# Table of maximum atomic spin moment and density of states near the Fermi level for point defects in crystals that contain cobalt

For 14 point defects in crystals that contain cobalt, the maximum atomic spin moment and density of states near the Fermi level were calculated with r2SCAN using the unnamed code. The values are given below. Prior to these calculations, the geometries were relaxed using another method, PBE.

| crystal | crystal structure | defect | max. spin moment of an atom (μB) | DOS within 0.4 eV of the Fermi level (states/eV per atom) |
|---|---|---|---|---|
| MnCoNi6 | P4/mmm | Mn-on-Co antisite, cell of 32 atoms | 3.61 | 0.73 |
| MnFe2Co | P2/m | 6.25% Ni | 3.28 | 0.60 |
| Fe2CoPd | P4/mmm | 25% Cu | 3.14 | 0.60 |
| LuMnCoSi2 | I-4m2 | Ti-doped, cell of 25 atoms | 2.94 | 0.51 |
| FeCo | R-3m | Fe-on-Co antisite, cell of 32 atoms | 2.92 | 0.77 |
| Fe4Co | I4/m | O interstitial, cell of 26 atoms | 2.89 | 0.44 |
| CoO | R-3m | F interstitial, cell of 29 atoms | 2.45 | 0.48 |
| LiCo2O4 | P2/m | 12.5% Fe | 2.27 | 0.32 |
| Ti2CoIr | P4/mmm | Co vacancy, cell of 31 atoms | 1.66 | 0.58 |
| Ta4Co2N | Fd-3m | C interstitial, cell of 29 atoms | 1.29 | 0.69 |
| Al2CoPt | P4/mmm | Pd-doped, cell of 32 atoms | 1.05 | 0.28 |
| HfCoNiSi2 | I-4m2 | Ni-on-Co antisite, cell of 25 atoms | 0.96 | 0.41 |
| CoPtSiGe | Pm | Co interstitial, cell of 33 atoms | 0.88 | 0.32 |
| Al2CoCu | P4/mmm | Cu-on-Al antisite, cell of 32 atoms | 0.85 | 0.34 |

On the whole, density of states near the Fermi level increases along with maximum atomic spin moment: where the maximum atomic spin moment is larger, the density of states near the Fermi level is usually higher too. Exceptions exist, such as Ti-doped LuMnCoSi2 compared with the C interstitial in Ta4Co2N. The maximum atomic spin moment of Ti-doped LuMnCoSi2 (2.94 μB) is larger than that of the C interstitial in Ta4Co2N (1.29 μB), but its density of states near the Fermi level (0.51 states/eV per atom) is lower than 0.69 states/eV per atom. Of all entries, the Fe-on-Co antisite in FeCo has the highest density of states near the Fermi level, at 0.77 states/eV per atom, while Pd-doped Al2CoPt has the lowest density of states near the Fermi level, at 0.28 states/eV per atom.